### Point defects in crystals that contain oxygen: gap between filled and empty levels, maximum shift of a host atom and outward shift of the neighbours

The table holds calculated gap between filled and empty levels, maximum shift of a host atom and outward shift of the neighbours for 19 point defects in crystals that contain oxygen. The method was PBE, and the program was the unnamed code.

| crystal | crystal structure | defect | gap between filled and empty levels (eV) | max. shift of a host atom (Å) | mean outward shift of neighbours (Å) |
|---|---|---|---|---|---|
| Si3GeO8 | P2/m | O vacancy (site 2 of 4), cell of 47 atoms | 3.02 | 0.20 | -0.021 |
| ZnSiO3 | C2/m | Si vacancy, cell of 29 atoms | 0.00 | 0.75 | 0.185 |
| Ba4Cu2S3O3 | Cm | Ba vacancy (site 4 of 4), cell of 35 atoms | 0.07 | 0.59 | 0.305 |
| Sc2O3 | C2/m | O vacancy (site 1 of 5), cell of 44 atoms | 0.77 | 0.07 | 0.008 |
| GeO2 | P4_2/mnm | O vacancy, cell of 23 atoms | 1.13 | 0.10 | -0.035 |
| Ba2LaTaO6 | R-3 | O vacancy, cell of 29 atoms | 0.30 | 0.15 | 0.030 |
| SiGeO4 | P2_1/c | Si-on-Ge antisite, cell of 36 atoms | 2.73 | 0.09 | -0.076 |
| Sr3LiSbO6 | R-3c | Li-on-Sr antisite, cell of 44 atoms | 0.00 | 0.17 | 0.061 |
| Mg2SiO4 | spinel | Mg-on-Si antisite, cell of 56 atoms | 0.00 | 0.27 | 0.272 |
| Mg3AlGaO6 | R3m | O vacancy (site 3 of 6), cell of 43 atoms | 1.31 | 0.13 | -0.054 |
| ScAl2InO6 | R3 | In vacancy, cell of 39 atoms | 0.00 | 0.22 | 0.129 |
| SrFe2P4O14 | P-1 | Fe-on-P antisite (site 2 of 2), cell of 42 atoms | 0.13 | 0.51 | 0.144 |
| ZnSn2O3 | – | O vacancy (next to 1 Sn and 3 Zn), sheet, cell of 35 atoms | 1.83 | 1.10 | -0.047 |
| ScInO3 | R32 | In vacancy, cell of 39 atoms | 0.00 | 0.29 | 0.212 |
| Mg4Zn3O7 | C2/m | O vacancy (site 4 of 4), cell of 55 atoms | 1.82 | 0.48 | -0.056 |
| Ba2CaMoO6 | I4/m | Ba vacancy, cell of 29 atoms | 0.00 | 0.31 | 0.089 |
| InAu7O4 | C2/m | Au vacancy (site 4 of 4), cell of 35 atoms | 0.00 | 0.09 | -0.016 |
| InCu7O4 | C2/m | In-on-Cu antisite (site 3 of 4), cell of 24 atoms | 0.19 | 0.53 | 0.509 |
| ScGaIn2O6 | R3 | Sc vacancy, cell of 39 atoms | 0.00 | 0.37 | 0.205 |

Now group the crystals. Those that contain germanium number 3. Their gap between filled and empty levels averages 2.29 eV, against 0.40 eV for the others. Sort the crystals by outward shift of the neighbours. The gap between filled and empty levels then mostly falls. So a larger outward shift of the neighbours tends to mean a smaller gap between filled and empty levels. Not every pair follows the trend. Take the In-on-Cu antisite in InCu7O4 and the Li-on-Sr antisite in Sr3LiSbO6, with an outward shift of the neighbours of 0.509 Å and 0.061 Å. The gap between filled and empty levels values are 0.19 eV and 0.00 eV. So the gap between filled and empty levels of the In-on-Cu antisite in InCu7O4 is larger, against the trend.